### Crystals that contain tantalum and their computed volume per atom and density

Below are volume per atom and density of 13 crystals that contain tantalum. They come from revPBE calculations run in SIESTA 5.4.2. The mean atomic mass column is derived from the formula alone.

```
crystal       structure  mean atomic mass (u)  volume per atom (Å³)  density (g/cm³)
TaNbSe5            I4mm                  95.5                  41.1             3.86
LaTaGe2O8         I-4m2                  49.4                  13.3             6.17
SrTaZnO4           I4mm                  56.8                  14.7             6.43
TiTaO4             Cmmm                  48.8                  11.6             7.00
Ba2TiTaO6        P4/mmm                  59.9                  13.9             7.18
Ta2NbP3             P-6                  91.3                  18.3             8.29
ScTaNb2Mn2         Imm2                  86.9                  16.7             8.64
Ta3VCr2C6            P3                  64.2                  10.9             9.74
TaNbIn2Fe4         R-3m                  90.9                  14.8            10.22
TaZn2       cubic Laves                 103.9                  15.2            11.33
TaNbRu2          P4/mmm                 119.0                  16.3            12.12
Ta3AlC2        P6_3/mmc                  99.0                  13.5            12.19
HfTa2       cubic Laves                 180.1                  20.4            14.64
```

The largest volume per atom belongs to TaNbSe5. The smallest belongs to Ta3VCr2C6. On the whole, the volume per atom follows the mean atomic mass upward. One exception involves Ta3AlC2 and ScTaNb2Mn2. Of the two, Ta3AlC2 has the higher mean atomic mass, 99.0 u to 86.9 u. Its volume per atom, at 13.5 Å³, is smaller than the 16.7 Å³ of ScTaNb2Mn2. The mean volume per atom is 21.4 Å³ among the 5 crystals that contain niobium. It is 14.2 Å³ among the others.